Crystals of three elements: calculated density of states near the Fermi level and degree of spin polarisation near the Fermi level

Here I collect 8 crystals of three elements and give their density of states near the Fermi level and degree of spin polarisation near the Fermi level, each calculated with WC using Quantum ESPRESSO 7.5. Before these calculations, I relaxed the crystal structures with PBEsol.

| crystal | structure | DOS within 0.2 eV of the Fermi level (states/eV per atom) | degree of spin polarisation (%) |
|---|---|---|---|
| Co2NiCu | P-6m2 | 0.9 | 64 |
| YVO3 | Imma | 0.5 | 99 |
| Co2NiIr | P-6m2 | 1.2 | 33 |
| KCrF3 | cubic perovskite | 0.2 | 100 |
| TiNbO4 | I-4m2 | 0.6 | 52 |
| Fe3ReN | Pm-3m | 1.4 | 48 |
| Co2PdPt | C2/m | 1.1 | 69 |
| FeNiPt | Imm2 | 0.8 | 44 |

- On the whole, the density of states near the Fermi level is lower where the degree of spin polarisation near the Fermi level is higher, though not in every case.
- The tendency does not hold for Co2PdPt and TiNbO4. The degree of spin polarisation near the Fermi level of Co2PdPt is 69 % and that of TiNbO4 is 52 %, but the density of states near the Fermi level of Co2PdPt, 1.1 states/eV per atom, is higher than the 0.6 states/eV per atom of TiNbO4.
- I find the highest degree of spin polarisation near the Fermi level for KCrF3, 100 %, and the lowest for Co2NiIr, 33 %.